# Mean nearest-neighbour distance, elastic constant C44, elastic constant C11 and elastic constant C12 of crystals of two elements

We calculated the mean nearest-neighbour distance, elastic constant C44, elastic constant C11 and elastic constant C12 of 8 crystals of two elements with WC, using SIESTA, and list them in the table.

```
crystal	structure	mean nearest-neighbour distance (Å)	C44 (GPa)	C11 (GPa)	C12 (GPa)
AlN	rock salt	2.0301	319	457.2	160.47
SnC	zinc blende	2.1995	110	196.2	85.35
ZnO	rock salt	2.1311	66	233.3	121.03
MgZn	P4/mmm	2.8124	43	54.8	44.18
AlSb	Pa-3	2.6619	32	92.9	35.36
NaH	rock salt	2.4055	23	46.8	12.55
CdSe	zinc blende	2.6254	21	66.0	48.64
FeAu3	Cu3Au type	2.8399	13	180.2	169.56
```

The elastic constant C44 and the mean nearest-neighbour distance largely run against each other: a higher elastic constant C44 usually comes with a smaller mean nearest-neighbour distance. MgZn and NaH provide a counterexample. The elastic constant C44 of MgZn is higher (43 GPa against 23 GPa), but the mean nearest-neighbour distance of MgZn is larger (2.8124 Å against 2.4055 Å). The mean nearest-neighbour distance ranges from 2.0301 Å for AlN up to 2.8399 Å for FeAu3.